Band gaps of crystals that contain gallium

Here are 16 crystals that contain gallium together with their band gaps. These values are calculated, not measured: the method is PBE, and the program is Quantum ESPRESSO. The mean atomic mass is not a result of the calculations. It follows directly from the chemical formula.

\begin{tabular}{lrrr}
\hline
crystal & structure & band gap (eV) & mean atomic mass (u) \\
\hline
GaIn5Sb6 & P3m1 & 0.000 & 114.53 \\
AlGa2InSb4 & Pm & 0.000 & 96.04 \\
Ga2Sb3As2P3 & Imm2 & 0.000 & 74.75 \\
NbGaCo2 & P4/mmm & 0.000 & 70.12 \\
GaIn3P4 & Pm & 0.510 & 67.26 \\
AlGaTlP3 & Imm2 & 0.691 & 65.67 \\
CaGa5 & F-43m & 0.000 & 64.78 \\
Ga3SbPN & Imm2 & 0.000 & 62.65 \\
Ga2Fe3Mo3C2 & P-4m2 & 0.000 & 61.89 \\
GaInN2 & F-43m & 0.192 & 53.14 \\
Ga3BP4 & R3m & 0.703 & 42.98 \\
YSc2AlGaInN6 & C2 & 1.705 & 39.53 \\
Al8GaInP10 & Pm & 1.361 & 35.51 \\
Sc2GaBN4 & Pm & 1.812 & 28.31 \\
Al2GaN3 & Pm & 2.989 & 27.62 \\
GaPO4 & P3\_121 & 4.445 & 27.45 \\
\hline
\end{tabular}

As a rule, a larger band gap tends to come with a lower mean atomic mass in this table, though not in every case. Compare GaIn3P4 and Ga2Fe3Mo3C2. GaIn3P4 has the larger band gap, 0.510 eV against 0.000 eV. But its mean atomic mass, 67.26 u, is higher than the 61.89 u of Ga2Fe3Mo3C2. The mean band gap is 0.000 eV for the 4 crystals that contain antimony and 1.201 eV for those that do not.